The table below lists the distance to the site's neighbours and change in volume per atom of 9 point defects in crystals that contain phosphorus, calculated with TPSS in VASP.

```
crystal     crystal structure                                              defect  mean distance to neighbours (Å)  change in volume (%)
Ga5Sb4P                   R3m                                              20% Ge                           2.7304                 2.281
In2Pt10AsP               Pmmm                                              10% Ga                           2.8330                 1.258
GaInAsP                  P3m1                                            12.5% Hg                           2.5684                -0.446
Ga2In2As3P                R3m                          Sn-doped, cell of 32 atoms                           2.6991                 1.308
TaWMo2P4                 Pmm2                                               25% B                           2.3678                -5.276
PdP2                     C2/c                                            12.5% Si                           2.3120                 0.149
MgPd5P                 P4/mmm                          Cd-doped, cell of 28 atoms                           2.8319                 0.649
Au2P3                    C2/m                                            16.7% Te                           2.7393                10.290
Al2BiP                   R-3m  12.5% Hf, −1.2% biaxial strain in the (0001) plane                           2.5832                 0.270
```

Au2P3 with 16.7% Te has the largest change in volume per atom, 10.290 %, and TaWMo2P4 with 25% B the smallest, -5.276 %. As a rule, the larger the change in volume per atom, the larger the distance to the site's neighbours, though not without exceptions. In2Pt10AsP with 10% Ga and Ga5Sb4P with 20% Ge break the rule: Ga5Sb4P with 20% Ge has a larger change in volume per atom (2.281 % against 1.258 %) and still a smaller distance to the site's neighbours (2.7304 Å against 2.8330 Å).